**The linear thermal expansion coefficient at 300 K, entropy at 298 K and longitudinal speed of sound of crystals of space group Cmcm that contain silicon**

Using UPET 0.3.1 and the PET-OMAD-S method, we computed the linear thermal expansion coefficient at 300 K, entropy at 298 K and longitudinal speed of sound for 8 crystals of space group Cmcm that contain silicon, and the table gathers them in one place. One column is different in kind: the mean atomic mass is simply worked out from the formula of each crystal.

| crystal | linear thermal expansion at 300 K (×10⁻⁶/K) | entropy at 298 K (J/(K·mol of atoms)) | mean atomic mass (u) | longitudinal speed of sound (km/s) |
|---|---|---|---|---|
| SrSi | 16.8 | 34 | 57.9 | 4.730 |
| HfSi2 | 8.8 | 26 | 78.2 | 5.569 |
| YSi | 9.1 | 28 | 58.5 | 6.061 |
| ZrSi | 8.4 | 25 | 59.7 | 6.606 |
| CaSi | 13.5 | 28 | 34.1 | 6.644 |
| ZrSi2 | 8.9 | 23 | 49.1 | 7.088 |
| TiSi | 8.6 | 21 | 38.0 | 7.732 |
| Si | 1.2 | 21 | 28.1 | 7.921 |

As a rule of thumb, the entropy at 298 K runs against the longitudinal speed of sound here. A crystal whose longitudinal speed of sound is higher mostly has an entropy at 298 K that is lower. One exception is CaSi. Its longitudinal speed of sound of 6.644 km/s is higher than the 5.569 km/s of HfSi2, but its entropy at 298 K, at 28 J/(K·mol of atoms), is higher than that of HfSi2, at 26 J/(K·mol of atoms). The longitudinal speed of sound ranges from 4.730 km/s for SrSi up to 7.921 km/s for Si.